For 15 crystals of space group P-4m2 that contain oxygen, the volume per atom, formation energy, band gap and density were calculated with PBEsol using SIESTA, and the results are given below.

```
crystal       volume per atom (Å³)  formation energy (eV/atom)  band gap (eV)  density (g/cm³)
ZnCdO2                        13.8                     -1.3584           0.00            6.297
ZrNbO4                        10.7                     -3.0293           0.00            6.406
HfWSi4Sn2O16                  10.9                     -2.3784           0.00            6.167
MgHg3O4                       15.9                     -0.9606           0.00            9.026
MgCd3O4                       15.2                     -1.4673           0.23            5.816
ZrGeO4                        10.6                     -2.3980           0.78            5.922
CaZnO2                        12.6                     -2.3279           1.07            4.517
LuNbO4                        11.1                     -3.0969           1.28            8.283
LaNbO4                        12.4                     -2.9425           1.30            6.606
ScNbO4                        10.4                     -3.1544           1.76            5.350
MgZnO2                        12.0                     -2.2025           1.94            4.216
NbAlO4                         9.8                     -2.7600           2.16            5.218
ZrTiO4                        10.4                     -3.3003           2.36            5.387
ScTaO4                        10.4                     -3.2714           2.45            7.713
ZrHfO4                        11.0                     -3.6254           4.15            8.390
```

- At the upper end of the range of formation energy lies MgHg3O4 with -0.9606 eV/atom. At the lower end lies ZrHfO4 with -3.6254 eV/atom.
- Crystals with a larger band gap tend to have a lower formation energy.
- One deviation is found for MgZnO2 and ZrNbO4. The band gap is 1.94 eV for MgZnO2 and 0.00 eV for ZrNbO4, while the formation energy is -2.2025 eV/atom and -3.0293 eV/atom, so the formation energy of MgZnO2 is higher despite its larger band gap.
- A mean formation energy of -1.5435 eV/atom is obtained for the 3 crystals that contain magnesium, compared with -2.8036 eV/atom for the others.